**Calculated density of states near the Fermi level and change in volume per atom of point defects in crystals that contain tin**

Here we compare 17 point defects in crystals that contain tin. For each, the table gives the density of states near the Fermi level and change in volume per atom. These were calculated with LDA, using CP2K.

```
crystal      crystal structure                                          defect  DOS within 0.4 eV of the Fermi level (states/eV per atom)  change in volume (%)
Si3Ge3Sn2                  R3m                                        8.33% Ga                                                      0.096                -0.083
Si3Ge4Sn                  P3m1                      Al-doped, cell of 32 atoms                                                      0.080                -1.283
NiSnSb2                    R3m                      Fe-doped, cell of 28 atoms                                                      0.568                -1.586
SnTeS                     P3m1                                          25% Ga                                                      0.389                -0.617
CdSn5O6                   Pmm2                                         16.7% N                                                      0.161                 1.861
Ge3Sn2                      Cm                                        12.5% In                                                      0.120                -0.286
Sn2Te2SeS                 P3m1                                        12.5% Bi                                                      0.428                 0.687
Ge4Sn                      R3m                      Sb-doped, cell of 30 atoms                                                      0.135                 0.813
SnO                     P4/nmm  25% N, +1.2% biaxial strain in the (001) plane                                                      0.221                -0.094
Ti2HgSn                   Pmmm                                          25% Bi                                                      0.791                 1.808
SiGe3Sn2                  P3m1                                        12.5% In                                                      0.119                -0.115
Ge5Sn3                   P-43m                                         16.7% C                                                      0.198                -8.597
Si7Sn3                     R3m                                        4.76% As                                                      0.116                 0.352
SnSb2Te2Se2               R-3m                      Ge-doped, cell of 28 atoms                                                      0.389                -1.087
GeSn                      P3m1                      Bi-doped, cell of 24 atoms                                                      0.159                 1.691
Si3Ge2SnC2                Pmm2   25% Bi, +3% biaxial strain in the (001) plane                                                      0.216                 4.222
Si5Sn                    P-3m1                      Al-doped, cell of 36 atoms                                                      0.095                 0.318
```

The highest density of states near the Fermi level in the table is that of Ti2HgSn with 25% Bi. The lowest is that of Al-doped Si3Ge4Sn. The change in volume per atom does not follow the density of states near the Fermi level in any clear way. Neither rises nor falls with the other. Consider the 8 crystals that contain germanium. Their density of states near the Fermi level averages 0.140 states/eV per atom. For all other crystals, the average is 0.351 states/eV per atom.